The ionisation energy, band gap and electron affinity in this table rest on calculations with PBE+D3(BJ) in the unnamed code and cover 8 sheets that contain chlorine.

```
crystal	form	ionisation energy (eV)	band gap (eV)	electron affinity (eV)
Re3Se4Cl	single layer	6.3	1.17	5.13
Zr2TiSnN4Cl4	single layer	6.6	1.39	5.22
GaTeCl	single layer	6.5	2.31	4.20
CdCl2	4 layers	7.9	3.60	4.34
MgCdCl4	3 layers	7.9	4.04	3.84
LuYCl6	3 layers	8.2	4.79	3.37
AlCl3	single layer	7.9	5.53	2.38
MgCl2	2 layers	8.2	5.91	2.29
```

The band gap ranges from 1.17 eV for Re3Se4Cl to 5.91 eV for MgCl2. The table shows a tendency for the electron affinity to be smaller when the band gap is larger. Zr2TiSnN4Cl4 runs against this trend. Its band gap is larger than that of Re3Se4Cl (1.39 eV against 1.17 eV), yet its electron affinity is larger (5.22 eV against 5.13 eV).